**Table of distance to the site's neighbours and maximum gap near the Fermi level: point defects in crystals that contain selenium**

Listed below are distance to the site's neighbours and maximum gap near the Fermi level of 12 point defects in crystals that contain selenium. All values were calculated with PBEsol using GPAW.

<table>
<tr><th>crystal</th><th>crystal structure</th><th>defect</th><th>mean distance to neighbours (Å)</th><th>max. gap near the Fermi level (eV)</th></tr>
<tr><td>MoSeS</td><td>–</td><td>8.33% As, sheet</td><td>2.567</td><td>1.593</td></tr>
<tr><td>GaSe</td><td>–</td><td>Zn-doped, sheet, cell of 36 atoms</td><td>2.436</td><td>1.553</td></tr>
<tr><td>MoSe2</td><td>–</td><td>As-doped, sheet, cell of 36 atoms</td><td>2.556</td><td>1.515</td></tr>
<tr><td>In4Se3S</td><td>–</td><td>6.25% Cd, sheet</td><td>2.663</td><td>1.185</td></tr>
<tr><td>AlCuGeSe4</td><td>I-4</td><td>Zn-doped, cell of 35 atoms</td><td>2.441</td><td>0.939</td></tr>
<tr><td>HfSe2</td><td>–</td><td>Bi-doped, sheet, cell of 36 atoms</td><td>2.867</td><td>0.643</td></tr>
<tr><td>GeSe</td><td>–</td><td>5.56% Al, sheet</td><td>2.523</td><td>0.638</td></tr>
<tr><td>ZnCdSe2</td><td>P3m1</td><td>5.56% Cl</td><td>2.680</td><td>0.601</td></tr>
<tr><td>ZrPtSe2S2</td><td>–</td><td>12.5% Cl, sheet</td><td>2.768</td><td>0.468</td></tr>
<tr><td>Cd2SeS</td><td>P3m1</td><td>Al-doped, cell of 36 atoms</td><td>2.347</td><td>0.358</td></tr>
<tr><td>GaSb3Te2Se4</td><td>–</td><td>Cl-doped, sheet, cell of 20 atoms</td><td>2.898</td><td>0.217</td></tr>
<tr><td>VCu3Se4</td><td>P-43m</td><td>Co-doped, cell of 32 atoms</td><td>2.313</td><td>0.215</td></tr>
</table>

The table shows no clear tendency connecting distance to the site's neighbours with maximum gap near the Fermi level. Cl-doped GaSb3Te2Se4 has the largest distance to the site's neighbours in the table, 2.898 Å. The smallest belongs to Co-doped VCu3Se4, with 2.313 Å.